Work function and density of states near the Fermi level of films that contain platinum

This table holds calculated values of the work function and density of states near the Fermi level for 10 films that contain platinum. All calculations used PBE and were run in VASP 6.6.1.

```
crystal,crystal structure,film,work function (eV),DOS within 0.2 eV of the Fermi level (states/eV per atom)
PtMo(100),–,"9 Å, Mo at the surface",5.1,0.96
TiPtSiGe(010),Pmc2_1,6.5 Å,4.8,0.63
VCrPt4(100),C2/m,16.8 Å,5.0,0.94
TiPt(100),–,"9 Å, Pt at the surface",4.3,1.24
NbAl3Pt2(110),Pmc2_1,11.2 Å,4.5,0.56
Al5NiPt2Ru2(110),P4mm,8.7 Å,4.8,0.48
NiPtSiGe(110),P4mm,4.8 Å,4.7,0.28
Pt6Si3GeSn2(100),–,"8 Å, Sn at the surface",4.3,0.36
PdPtSi(110),half-Heusler,6.1 Å,4.9,0.23
In4AuPt(11-20),R-3m,4.6 Å,4.1,0.54
```

Sorting by the density of states near the Fermi level does not put the work function in any recognisable order here.